This table contains 13 crystals of space group P3m1 together with their longitudinal speed of sound, transverse speed of sound and elastic constant C12, each calculated with PET-MAD-S 1.6 as implemented in UPET.

| crystal | longitudinal speed of sound (km/s) | transverse speed of sound (km/s) | C12 (GPa) |
|---|---|---|---|
| ZrWMo4N6 | 7.27 | 4.158 | 189.07 |
| HfTa2CN2 | 5.28 | 2.919 | 139.50 |
| CuAgRhIr | 4.55 | 2.431 | 124.40 |
| TaWGe | 4.38 | 2.243 | 105.37 |
| Si7SnC8 | 10.24 | 6.351 | 102.47 |
| Ti2AlAg | 4.55 | 1.875 | 88.44 |
| Cu4BrCl3 | 3.96 | 1.508 | 52.09 |
| Al2In4As5P | 4.60 | 2.499 | 46.45 |
| ZnSnAs2 | 4.19 | 2.358 | 41.56 |
| In3As2P | 4.19 | 2.202 | 41.38 |
| Zn5HgTe4Se2 | 3.61 | 1.941 | 33.33 |
| GaIn5Sb6 | 3.58 | 1.931 | 32.01 |
| MgZnHgTe3 | 3.26 | 1.658 | 28.24 |

A higher transverse speed of sound is mostly accompanied by a higher longitudinal speed of sound in this table. An exception is ZnSnAs2: its transverse speed of sound is higher than that of Ti2AlAg (2.358 km/s against 1.875 km/s), yet its longitudinal speed of sound is lower (4.19 km/s against 4.55 km/s). The transverse speed of sound ranges from 1.508 km/s for Cu4BrCl3 to 6.351 km/s for Si7SnC8.